### Table of layer spacing and electron affinity for sheets that contain arsenic

For 6 sheets that contain arsenic, we calculated the layer spacing and electron affinity with PBE+D3(BJ), running the unnamed code. Here is what came out.

| crystal | form | layer spacing (Å) | electron affinity (eV) |
|---|---|---|---|
| As2O3 | 2 layers | 6.46 | 2.0 |
| AsPS3 | 4 layers | 4.72 | 3.9 |
| GeAsSe | 3 layers | 5.81 | 4.0 |
| As2Te3 | 2 layers | 7.05 | 4.2 |
| As2Se3 | 2 layers | 6.62 | 4.4 |
| CaAsTe3 | 3 layers | 7.16 | 4.8 |

At the top end of the layer spacing column is CaAsTe3 (7.16 Å), and at the bottom end is AsPS3 (4.72 Å). Where the electron affinity is larger, the layer spacing is usually larger too. The trend does not hold for AsPS3 compared with As2O3. With 3.9 eV against 2.0 eV, AsPS3 has the larger electron affinity, but its layer spacing of 4.72 Å is smaller than that of As2O3, which is 6.46 Å.